Table: net spin moments per atom of crystals of three elements

This entry records the net spin moments per atom of 15 crystals of three elements. The values came from LDA calculations run in PySCF. Structures used here came from an earlier relaxation with PBEsol. The mean atomic mass in the table was not calculated in these runs. It follows from the formula.

```
crystal            net moment per atom (μB)  mean atomic mass (u)
NdSmZn2 (Heusler)                     2.551                   106
EuZnSb (P6_3/mmc)                     2.458                   113
EuCuSb (P6_3/mmc)                     2.338                   112
TbSnAs (P-6m2)                        2.161                   118
Mn3Zn2Au (P-3m1)                      1.798                    82
Zn2Cr3Au (P-3m1)                      1.758                    81
Zn2Fe3Au (P-3m1)                      1.249                    83
TbYGa4 (P6/mmm)                       1.105                    88
ZrMn6Sn6 (P6/mmm)                     1.018                    87
HfMn6Sn6 (P6/mmm)                     1.015                    94
ZrMnCu2 (P4mm)                        0.846                    68
ErRh3C (Pm-3m)                        0.571                    98
LaGdC12 (Fm-3m)                       0.518                    31
HfCrN2 (P-6m2)                        0.430                    65
Al2CoIr (P4/mmm)                      0.021                    76
```

A larger net spin moment per atom tended to go with a higher mean atomic mass in this table. Zn2Cr3Au and ErRh3C were one exception. Although Zn2Cr3Au had the larger net spin moment per atom (1.758 μB, against 0.571 μB for ErRh3C), its mean atomic mass of 81 u was lower than the 98 u of ErRh3C. Mn3Zn2Au and HfMn6Sn6 also went against the trend. Mn3Zn2Au had the larger net spin moment per atom of the two (1.798 μB against 1.015 μB), but its mean atomic mass was lower, at 82 u against 94 u for HfMn6Sn6. At the top of the range for net spin moment per atom stood NdSmZn2 with 2.551 μB, and at the bottom stood Al2CoIr with 0.021 μB.